For each of 19 films that contain cobalt, the workflow calculated the work function and density of states near the Fermi level with r2SCAN, using the unnamed plane-wave code. The results are collected in the following table. A prior relaxation with PBE provided the crystal structures on which these calculations are based.

```
crystal,crystal structure,film,work function (eV),DOS within 0.2 eV of the Fermi level (states/eV per atom)
Co2NiSi6(10-10),P-3m1,6.6 Å,4.9,0.473
ZrCo6Ge6(10-11),P6/mmm,3.8 Å,4.7,0.846
CoAg(11-20),R-3m,9.5 Å,4.1,0.604
Fe2CoPt(010),Immm,4.3 Å,5.0,0.753
Al2Tl2CoAu(11-20),R-3m,8.4 Å,4.3,0.587
Co5Ni2(0001),–,"14 Å, Ni at the surface",4.7,0.856
Fe3Co2(0001),R-3m,12.3 Å,4.4,0.541
FeCo(11-20),R-3m,8.9 Å,4.1,0.900
Ga2Fe3Co5(110),–,"10 Å, Ga at the surface",4.6,0.341
Al6Co(001),–,"13 Å, Al at the surface",4.1,0.400
CoAu(110),P4/mmm,3.9 Å,4.9,0.561
Fe2CoNi(100),Imm2,4.9 Å,4.2,0.743
CoNi2Si6(100),I4/mmm,7.6 Å,5.0,0.262
Ti3CoPd2Ge3(110),Amm2,5.3 Å,4.4,0.673
Co6MoSi6(10-11),P6/mmm,3.7 Å,4.8,0.979
Fe4Co(110),I4/m,13.5 Å,4.0,0.459
Fe3Co(010),Cmmm,6.0 Å,4.9,0.686
AlCo(001),P2_13,11.5 Å,4.5,0.961
CoPtSi4(11-20),R-3m,5.9 Å,5.0,0.422
```

Looking at the density of states near the Fermi level column, Co6MoSi6(10-11) stands at the top with 0.979 states/eV per atom, whereas CoNi2Si6(100), at 0.262 states/eV per atom, has the lowest density of states near the Fermi level of the table. The density of states near the Fermi level gives little indication of the work function here, since the two do not follow each other in any clear way.